For 10 crystals that contain tellurium, the table gives band gaps. The values come from LDA calculations that I run in CP2K 2026.2. Before these calculations, r2SCAN+D3(BJ) serves to relax the crystal structures. I include the mean atomic mass for comparison, but it comes straight from the formula, not from the calculations.

```
crystal          mean atomic mass (u)  band gap (eV)
GaAsTeSe2 (R3m)                    86           0.00
Mo4TeSe7 (Cm)                      89           0.76
In4TeSeS2 (Pm)                     91           0.28
CrSiTe3 (R-3)                      93           0.45
Zr4Te5Se3 (Pm)                    103           0.00
Sb4Te4SeS (Cm)                    111           0.41
Sb2Te (P-3m1)                     124           0.00
LaTe2 (Pa-3)                      131           0.00
BiSbTe2Se (Pm)                    133           0.20
Bi5SbTe9 (Cm)                     154           0.31
```

In this table, the band gap does not follow the mean atomic mass in any clear way.